**Electron affinity, minimum direct gap and ionisation energy of films with (11-20) faces**

The table below lists the electron affinity, minimum direct gap and ionisation energy of 16 films with (11-20) faces, all calculated with HSE06 in the unnamed plane-wave code. All structures were relaxed with PBEsol before these calculations.

| crystal | crystal structure | film | electron affinity (eV) | minimum direct gap (eV) | ionisation energy (eV) |
|---|---|---|---|---|---|
| Sc2O3(11-20) | P-3m1 | 10.1 Å | 1.350 | 4.38 | 5.734 |
| Y2ScGaN4(11-20) | R3m | 8.2 Å | 1.941 | 1.67 | 3.541 |
| LiCuBrCl(11-20) | P3m1 | 11.6 Å | 2.586 | 4.04 | 6.593 |
| K2ZnCdBi2(11-20) | P-6m2 | 9.6 Å | 3.007 | 1.15 | 4.152 |
| ScAl2InN4(11-20) | P3m1 | 5.0 Å | 3.077 | 2.30 | 5.313 |
| Si2Ge(11-20) | P3m1 | 7.8 Å, H-capped | 3.205 | 1.85 | 5.052 |
| MgZnSe2(11-20) | R3m | 12.2 Å | 3.387 | 3.18 | 6.571 |
| B2PN(11-20) | P3m1 | 7.2 Å | 3.477 | 1.97 | 5.308 |
| SrCdSnH2(11-20) | P3m1 | 9.5 Å | 3.575 | 1.15 | 4.503 |
| AlInSbAs(11-20) | P3m1 | 8.6 Å | 3.605 | 1.83 | 5.435 |
| Cd2H2BrClO2(11-20) | P3m1 | 5.5 Å | 3.704 | 4.20 | 7.889 |
| HfTiCo2Sb2(11-20) | R3m | 8.4 Å | 3.735 | 0.76 | 4.490 |
| Cs2TiBr3Cl3(11-20) | R3m | 3.7 Å | 4.003 | 3.27 | 7.256 |
| Ga2AsN(11-20) | P3m1 | 9.0 Å | 4.032 | 0.97 | 5.002 |
| GaAgBrN(11-20) | R3m | 10.0 Å | 5.366 | 1.58 | 6.946 |
| MgPbO3(11-20) | R3c | 8.1 Å | 5.822 | 2.16 | 7.920 |

At one end of the range sits Sc2O3(11-20), whose minimum direct gap is 4.38 eV, and at the other end sits HfTiCo2Sb2(11-20), with 0.76 eV. There is a general tendency for the minimum direct gap to be larger where the ionisation energy is higher.

MgPbO3(11-20) and Sc2O3(11-20) run against this tendency. Although the ionisation energy of MgPbO3(11-20) is higher, 7.920 eV as against 5.734 eV, its minimum direct gap (2.16 eV) is smaller than that of Sc2O3(11-20) (4.38 eV). GaAgBrN(11-20) likewise breaks the pattern when set beside ScAl2InN4(11-20). With 6.946 eV, its ionisation energy is higher than the 5.313 eV of ScAl2InN4(11-20), but its minimum direct gap (1.58 eV) is smaller than that of ScAl2InN4(11-20) (2.30 eV). The mean minimum direct gap is 3.84 eV among the 3 crystals that contain chlorine and 1.92 eV among those that do not. Cd2H2BrClO2(11-20) and MgPbO3(11-20) differ little in ionisation energy, at 7.889 eV and 7.920 eV, but clearly in minimum direct gap, at 4.20 eV and 2.16 eV.